### The volume per atom and density of crystals of space group P4/mmm

Using VASP 6.6.1 and PBEsol, I worked out the volume per atom and density of 11 crystals of space group P4/mmm. The results are gathered in the table. Unlike the other values, the mean atomic mass comes straight from the chemical formula.

```
crystal  volume per atom (Å³)  density (g/cm³)  mean atomic mass (u)
K                       81.01             0.80                    39
Ca                      41.34             1.61                    40
BeI2                    34.18             4.26                    88
CaMg                    30.55             1.75                    32
LuPbBr5                 27.19             6.82                   112
Al3Au                   16.20             7.12                    69
TaSi                    15.20            11.42                   105
Ta4O                    15.16            16.21                   148
Hf2PbN4                 12.58            11.70                    89
LaYH6                    9.66             5.03                    29
GaAl3N4                  8.57             5.01                    26
```

- The largest volume per atom in the table belongs to K, at 81.01 Å³, and the smallest to GaAl3N4, at 8.57 Å³.
- I see a general tendency for the density to be lower when the volume per atom is larger. It is a tendency, not a law.
- The tendency does not hold for TaSi compared with GaAl3N4. Although the volume per atom of TaSi is larger (15.20 Å³ against 8.57 Å³), its density, 11.42 g/cm³, is higher than the 5.01 g/cm³ of GaAl3N4.
- I find the comparison between TaSi and GaAl3N4 instructive. TaSi packs its atoms less tightly, but each weighs 105 u on average, against 26 u for GaAl3N4. Since density is the mean atomic mass divided by the volume per atom, that heavier mass is what makes TaSi the denser crystal.